The table below gives the change in volume per atom, distance to the site's neighbours and density of states near the Fermi level of 15 point defects in crystals that contain copper, calculated with PBEsol in the unnamed plane-wave code.

| crystal | crystal structure | defect | change in volume (%) | mean distance to neighbours (Å) | DOS within 0.4 eV of the Fermi level (states/eV per atom) |
|---|---|---|---|---|---|
| AlCu | C2/m | Pd-doped, cell of 30 atoms | 0.93 | 2.61 | 0.20 |
| CuPSe | Pnma | Ni-doped, cell of 24 atoms | -0.87 | 2.24 | 0.29 |
| AlCu3 | P2_1/m | 25% Zn | -0.68 | 2.60 | 0.28 |
| Cu3Pt | Cu3Au type | Au-doped, cell of 32 atoms | 0.48 | 2.61 | 0.42 |
| Nb2Al3Cu | P6_3/mmc | 25% Pd | 0.86 | 2.51 | 0.39 |
| MgCu2O3 | Pmmn | 16.7% F | 3.85 | 2.25 | 0.46 |
| NiCu | R-3m | 12.5% Li | 0.35 | 2.49 | 0.82 |
| CoCuGe2 | Pmn2_1 | 25% Pd | 3.56 | 2.66 | 0.40 |
| Cu3Sn | P6_3/mmc | Zn-doped, cell of 24 atoms | -2.36 | 2.62 | 0.28 |
| Cu5Au3Sn8 | P2/m | 12.5% Ga | -2.25 | 2.68 | 0.34 |
| CoCuSi2 | Pmc2_1 | Pd-doped, cell of 32 atoms | 1.83 | 2.43 | 0.32 |
| Cu5AgSn2 | Amm2 | 20% Au | 6.23 | 2.82 | 0.27 |
| ScInCu | P6_3/mmc | Hf-doped, cell of 36 atoms | -0.23 | 3.00 | 0.68 |
| Cu3AsS4 | Pmn2_1 | Te-doped, cell of 32 atoms | 2.63 | 2.52 | 0.28 |
| CuSn2Sb3 | Cc | In-doped, cell of 36 atoms | -0.31 | 2.82 | 0.19 |

If you look for a link between distance to the site's neighbours and change in volume per atom in these data, you will not find a clear one. If we sort the table by change in volume per atom, Cu5AgSn2 with 20% Au comes out on top with 6.23 % and Zn-doped Cu3Sn at the bottom with -2.36 %.